All values in the table come from SevenNet-0 calculations in SevenNet, and they cover the outward shift of the neighbours and maximum shift of a host atom of 8 point defects in crystals that contain copper.

```
crystal,crystal structure,defect,mean outward shift of neighbours (Å),max. shift of a host atom (Å)
BaCuF4,Cmc2_1,"F vacancy (site 3 of 4), cell of 23 atoms",-0.1,0.503
Mn2CoCuSb2,R3m,"Mn vacancy (4-fold site), cell of 23 atoms",0.0,0.085
Al2CuAgO4,P-6m2,"Ag vacancy, cell of 31 atoms",0.1,0.053
GaCuO2,P6_3/mmc,"Cu vacancy, cell of 31 atoms",0.1,0.081
CuPtSn2,P-6m2,"Sn vacancy (next to 6 Pt), cell of 31 atoms",0.1,0.145
AlGaCu2O4,P-3m1,"Cu-on-Al antisite, −1.2% biaxial strain in the (0001) plane, cell of 32 atoms",0.1,0.094
LaCuO2,R-3m,"La vacancy, cell of 31 atoms",0.3,0.345
ZnCuO2,P3m1,"O vacancy (next to 1 Cu and 3 Zn), cell of 35 atoms",0.4,0.392
```

Looking at maximum shift of a host atom, the F vacancy in BaCuF4 comes out highest at 0.503 Å and the Ag vacancy in Al2CuAgO4 lowest at 0.053 Å. The outward shift of the neighbours and the maximum shift of a host atom don't seem to be related in any clear way here.